In this section we look at 6 crystals of the NiAs type, whose lattice parameter a, formation energy and density were calculated with PW91 in Quantum ESPRESSO and are given in the table below. The mean atomic mass in the table is not a result of the calculations but follows directly from the formula.

```
crystal  mean atomic mass (u)  a (Å)  formation energy (eV/atom)  density (g/cm³)
CuSn                    91.13   4.20                     −0.0225            7.831
NbN                     53.46   2.98                     −1.1793            8.273
NbCu                    78.23   4.03                      0.5456            7.800
SiC                     20.05   2.87                      0.5323            3.918
AlCu                    45.26   3.85                     −0.0671            4.829
CuBi                   136.26   4.42                      0.0974           10.335
```

- The lattice parameter a is largest for CuBi, where it reaches 4.42 Å, and smallest for SiC, where it comes to 2.87 Å.
- The table suggests that the mean atomic mass generally follows the lattice parameter a: crystals whose lattice parameter a is larger mostly have a mean atomic mass that is higher too.
- AlCu is one case that doesn't fit. Its lattice parameter a of 3.85 Å is larger than the 2.98 Å of NbN. Its mean atomic mass of 45.26 u is lower than the 53.46 u of NbN.